A survey of effective electron mass and band gap in crystals of space group Pa-3

What follows is a table of 6 crystals of space group Pa-3, each given with its effective electron mass and band gap. None of these figures was measured: they come from calculations with PBEsol, carried out in GPAW 26.7.0.

```
crystal  electron mass (mₑ)  band gap (eV)
CdSe2                  0.38            0.6
AlAs                   0.04            0.3
MgS2                   0.69            2.3
InHO2                  0.20            1.7
MgSe2                  0.63            1.6
CaTe2                  0.99            1.7
```

Read row by row, the table suggests that the band gap mostly follows the effective electron mass upward. The trend fails for MgSe2 against InHO2: MgSe2 leads in effective electron mass (0.63 mₑ against 0.20 mₑ), but its band gap is smaller (1.6 eV against 1.7 eV). The largest band gap in the table belongs to MgS2 (2.3 eV), the smallest to AlAs (0.3 eV).